# Crystals of three elements and their minimum optical phonon frequency, mean nearest-neighbour distance and maximum zone-centre phonon frequency without LO shift

For 8 crystals of three elements, the minimum optical phonon frequency, mean nearest-neighbour distance and maximum zone-centre phonon frequency without LO shift were obtained from PET-OMat-S calculations carried out with UPET 0.3.1, and the results are collected in the following table.

```json
[
  {"crystal": "TiCuN2", "structure": "P6_3/mmc", "min. optical phonon at Γ (cm⁻¹)": -190, "mean nearest-neighbour distance (Å)": 2.1125, "max. phonon at Γ, no LO shift (cm⁻¹)": 497.85},
  {"crystal": "GeSb2S4", "structure": "I-4m2", "min. optical phonon at Γ (cm⁻¹)": -169, "mean nearest-neighbour distance (Å)": 2.7076, "max. phonon at Γ, no LO shift (cm⁻¹)": 221.20},
  {"crystal": "Co2AgPd", "structure": "P2/m", "min. optical phonon at Γ (cm⁻¹)": -36, "mean nearest-neighbour distance (Å)": 2.6938, "max. phonon at Γ, no LO shift (cm⁻¹)": 256.25},
  {"crystal": "Mn6AlGa", "structure": "Cmmm", "min. optical phonon at Γ (cm⁻¹)": -29, "mean nearest-neighbour distance (Å)": 2.5549, "max. phonon at Γ, no LO shift (cm⁻¹)": 362.96},
  {"crystal": "NiPtIr2", "structure": "P3m1", "min. optical phonon at Γ (cm⁻¹)": 55, "mean nearest-neighbour distance (Å)": 2.6284, "max. phonon at Γ, no LO shift (cm⁻¹)": 241.51},
  {"crystal": "Cu2AuSn", "structure": "Heusler", "min. optical phonon at Γ (cm⁻¹)": 93, "mean nearest-neighbour distance (Å)": 2.7633, "max. phonon at Γ, no LO shift (cm⁻¹)": 150.14},
  {"crystal": "Ti3CrN4", "structure": "P-6m2", "min. optical phonon at Γ (cm⁻¹)": 143, "mean nearest-neighbour distance (Å)": 2.0959, "max. phonon at Γ, no LO shift (cm⁻¹)": 592.26},
  {"crystal": "TaSiC2", "structure": "R3m", "min. optical phonon at Γ (cm⁻¹)": 144, "mean nearest-neighbour distance (Å)": 1.9707, "max. phonon at Γ, no LO shift (cm⁻¹)": 722.27}
]
```

The extremes of the mean nearest-neighbour distance in this set are Cu2AuSn, at 2.7633 Å, and TaSiC2, at 1.9707 Å, the former being the largest and the latter the smallest. A higher maximum zone-centre phonon frequency without LO shift is usually accompanied by a smaller mean nearest-neighbour distance in this table. Not every pair follows the trend. Co2AgPd, whose maximum zone-centre phonon frequency without LO shift is higher than that of NiPtIr2 (256.25 cm⁻¹ versus 241.51 cm⁻¹), has a mean nearest-neighbour distance of 2.6938 Å, which is larger than the 2.6284 Å found for NiPtIr2. Imaginary frequencies are listed in the table as negative numbers by convention, and their presence shows that the structure, as considered here, is not stable.